## Calculated ionisation energy and minimum direct gap of films that contain gallium

We collect here the ionisation energy and minimum direct gap of 14 films that contain gallium. PBE calculations in GPAW 26.7.0 provide every value. The structures we use had previously been relaxed with a different method, r2SCAN.

\begin{tabular}{lrrrr}
\hline
crystal & crystal structure & film & ionisation energy (eV) & minimum direct gap (eV) \\
\hline
Ga3Sb2P(010) & Imm2 & 18.7 Å & 4.369 & 0.39 \\
Ga3Sb2As(010) & Imm2 & 19.0 Å & 4.539 & 0.32 \\
GaAlSb2(010) & Pmc2\_1 & 7.5 Å & 4.582 & 0.94 \\
AlGa2SbAs2(100) & I-4m2 & 8.2 Å & 4.758 & 0.87 \\
Al2GaSb2As(010) & Imm2 & 19.1 Å & 4.774 & 0.68 \\
AlGaBAs3(11-20) & P3m1 & 9.6 Å & 4.863 & 0.89 \\
AlGaInAs3(11-20) & P3m1 & 6.2 Å & 5.045 & 0.66 \\
Al2GaAs3(11-20) & P3m1 & 8.0 Å & 5.123 & 1.45 \\
Al4GaAs5(010) & Cm & 8.0 Å & 5.289 & 1.44 \\
GaP(110) & zinc blende & 9.7 Å & 5.298 & 1.68 \\
AlGa3P2N2(010) & Cm & 8.8 Å & 5.329 & 1.56 \\
AlGa2N3(100) & Imm2 & 4.7 Å & 5.352 & 1.52 \\
AlGaIn2P4(010) & Cm & 6.1 Å & 5.354 & 0.71 \\
GaN(110) & zinc blende & 11.1 Å & 5.714 & 1.67 \\
\hline
\end{tabular}

The ionisation energy and the minimum direct gap mostly rise together in this table. One exception involves AlGaIn2P4(010) and Al2GaAs3(11-20). Although AlGaIn2P4(010) has the higher ionisation energy, with 5.354 eV against 5.123 eV, its minimum direct gap of 0.71 eV is smaller than that of Al2GaAs3(11-20), 1.45 eV. We also find the reverse behaviour for AlGaInAs3(11-20) and GaAlSb2(010): the ionisation energy of AlGaInAs3(11-20) (5.045 eV) is higher than that of GaAlSb2(010) (4.582 eV), but the minimum direct gap of AlGaInAs3(11-20) (0.66 eV) is smaller than that of GaAlSb2(010) (0.94 eV). With almost equal ionisation energy (4.539 eV for Ga3Sb2As(010), 4.582 eV for GaAlSb2(010)), the two crystals still reach quite different values of minimum direct gap, 0.32 eV and 0.94 eV.